Computed values: maximum zone-centre phonon frequency without LO shift and Poisson's ratio of crystals of two elements

The table covers 18 crystals of two elements. Its columns give the maximum zone-centre phonon frequency without LO shift and Poisson's ratio, computed with PET-MAD-S 1.6 in UPET.

```
crystal    structure  max. phonon at Γ, no LO shift (cm⁻¹)  Poisson's ratio
CdAg       CsCl type                                   128           0.4061
LaAg       CsCl type                                    91           0.4230
Si5Sn7            Pm                                   447           0.2703
HgTe        wurtzite                                   140           0.3416
ZrZn3          Fm-3m                                   205           0.3726
AlMo3         P4/mmm                                   326           0.3532
Ta3Nb2        I4/mmm                                   167           0.4036
Ge7C            Amm2                                   547           0.2545
W2Mo5           R-3m                                   202           0.2796
CdSb2         Pna2_1                                   181           0.3207
GaAs       rock salt                                   114           0.3111
SiGe5           P2_1                                   390           0.1988
Si7C3            R3m                                   826           0.2431
HfAl          P4/mmm                                   291           0.2684
AuPd          P4/mmm                                   181           0.3773
Zr5As4      P6_3/mcm                                   288           0.2856
Si7Pb3           R3m                                   474           0.2822
ZnO      zinc blende                                   390           0.3768
```

Compare the maximum zone-centre phonon frequency without LO shift with the Poisson's ratio. In most cases the crystal whose maximum zone-centre phonon frequency without LO shift is higher has the lower Poisson's ratio. ZnO is an exception. Its maximum zone-centre phonon frequency without LO shift is higher than that of W2Mo5 (390 cm⁻¹ against 202 cm⁻¹). Yet its Poisson's ratio is higher: 0.3768 against 0.2796. Likewise, compare AuPd with GaAs. With 181 cm⁻¹, AuPd has the higher maximum zone-centre phonon frequency without LO shift, while GaAs has 114 cm⁻¹. Still, the Poisson's ratio of AuPd is higher: 0.3773, whereas GaAs has 0.3111. Split the table in two. The 4 crystals that contain silicon have a mean Poisson's ratio of 0.2486. The others have a mean of 0.3410.